### Computed minimum direct gap, mean nearest-neighbour distance and formation energy of some crystals that contain sulfur

Calculations with PBE+D4 in VASP 6.6.1 give the minimum direct gap, mean nearest-neighbour distance and formation energy of the 14 crystals that contain sulfur collected in the table.

| crystal | structure | minimum direct gap (eV) | mean nearest-neighbour distance (Å) | formation energy (eV/atom) |
|---|---|---|---|---|
| Na2S | Pnma | 2.241 | 2.7711 | -1.082 |
| ZnHgS2 | P3m1 | 0.446 | 2.3869 | -0.507 |
| Al5CuS8 | F-43m | 1.585 | 2.2924 | -1.139 |
| MgHgS2 | P3m1 | 0.839 | 2.4761 | -0.863 |
| Na2S | P6_3/mmc | 1.773 | 2.8256 | -1.023 |
| Na6S2ClO8F | Fm-3m | 4.902 | 1.8611 | -2.011 |
| Al2SeS | P-6m2 | 2.350 | 2.3814 | -0.782 |
| Na2S | antifluorite | 2.535 | 2.8180 | -1.111 |
| Cd3SeS2 | C2 | 0.669 | 2.5610 | -0.581 |
| CdHgS2 | P3m1 | 0.246 | 2.5475 | -0.440 |
| AlBiS3 | P3m1 | 1.618 | 2.4292 | -0.733 |
| Ga3InS4 | P3m1 | 1.278 | 2.3879 | -0.667 |
| Hg3SeS2 | C2 | 0.892 | 2.4379 | -0.192 |
| Zn3SeS2 | C222 | 1.206 | 2.3901 | -0.670 |

There is a tendency for formation energy and minimum direct gap to run in opposite directions: a higher formation energy generally comes with a smaller minimum direct gap. An exception is Al2SeS: its formation energy is higher than that of Al5CuS8 (-0.782 eV/atom against -1.139 eV/atom), yet its minimum direct gap is larger (2.350 eV against 1.585 eV). Averaged over the 4 crystals that contain sodium, the minimum direct gap is 2.863 eV. Over the remaining crystals it is 1.113 eV.